### Formation energy, degree of spin polarisation near the Fermi level and density of states near the Fermi level of crystals that contain nickel

We calculated the formation energy, degree of spin polarisation near the Fermi level and density of states near the Fermi level of 13 crystals that contain nickel with PBEsol, using the unnamed code, and list them in the table.

```
crystal      structure  formation energy (eV/atom)  degree of spin polarisation (%)  DOS within 0.2 eV of the Fermi level (states/eV per atom)
Ni3Pd4            R-3m                       0.061                               68                                                        1.6
CoNi3Pd4           R3m                       0.079                               71                                                        1.4
Co3Ni3Ru           R3m                       0.096                               53                                                        1.3
MnCo4Ni3         P-4m2                       0.019                               28                                                        1.2
CoNiW4            R-3m                       0.752                                4                                                        1.1
FeNi3           I4/mmm                      -0.067                               67                                                        1.0
Fe4CoNi2Pt      P4/mmm                      -0.065                               25                                                        0.9
AlNi3       Cu3Au type                      -0.445                               38                                                        0.9
Fe2Ni3Pt3         Pmmm                      -0.165                               52                                                        0.9
Al2FeNi5        I4/mmm                      -0.372                               70                                                        0.8
Fe2Co3Ni3         P4mm                      -0.039                               55                                                        0.8
FeCoNiPt          Pmmm                      -0.130                               40                                                        0.7
CrNiSe2          P-3m1                      -0.300                               53                                                        0.6
```

Crystals with a higher formation energy tend to have a higher density of states near the Fermi level as well. Not every pair fits, however. Compared with AlNi3, FeCoNiPt has the higher formation energy, -0.130 eV/atom against -0.445 eV/atom, and still its density of states near the Fermi level of 0.7 states/eV per atom is lower than the 0.9 states/eV per atom of AlNi3.

The highest formation energy belongs to CoNiW4 (0.752 eV/atom) and the lowest to AlNi3 (-0.445 eV/atom). Among the crystals, 7 contain cobalt. Their formation energy averages 0.102 eV/atom, while that of the others averages -0.215 eV/atom.